What follows is a table of 11 crystals of three elements together with their formation energy and density. The values are not measured but calculated, using PBE as implemented in VASP.

| crystal | formation energy (eV/atom) | density (g/cm³) |
|---|---|---|
| Ge5SnN8 (I-4) | 0.10 | 5.8 |
| TaNbRe2 (P2/m) | −0.18 | 16.4 |
| TaW3Si8 (Pmmm) | −0.36 | 9.5 |
| CrMo5N6 (P-3m1) | −0.42 | 8.7 |
| Nb3WSi2 (C2) | −0.47 | 9.0 |
| YAlPd (P-62m) | −0.88 | 6.1 |
| Al5GaN6 (R3) | −1.25 | 3.7 |
| Zr3HfS8 (Pmmm) | −1.26 | 4.8 |
| CrNiO3 (R3) | −1.40 | 5.6 |
| SiGeO4 (P6_3mc) | −2.14 | 2.4 |
| Sc4Ti3O12 (R-3) | −3.25 | 4.1 |

Of the crystals listed, Ge5SnN8 has the highest formation energy, 0.10 eV/atom, and Sc4Ti3O12 the lowest, at −3.25 eV/atom. The formation energy and the density tend to go together: where the formation energy is higher, the density is mostly higher as well. Compare Ge5SnN8 and Nb3WSi2. Although the formation energy of Ge5SnN8 is higher (0.10 eV/atom against −0.47 eV/atom), its density (5.8 g/cm³) is lower than the 9.0 g/cm³ of Nb3WSi2. Among the 3 crystals that contain oxygen, the formation energy is −2.26 eV/atom on average, while the remaining crystals give a mean of −0.59 eV/atom.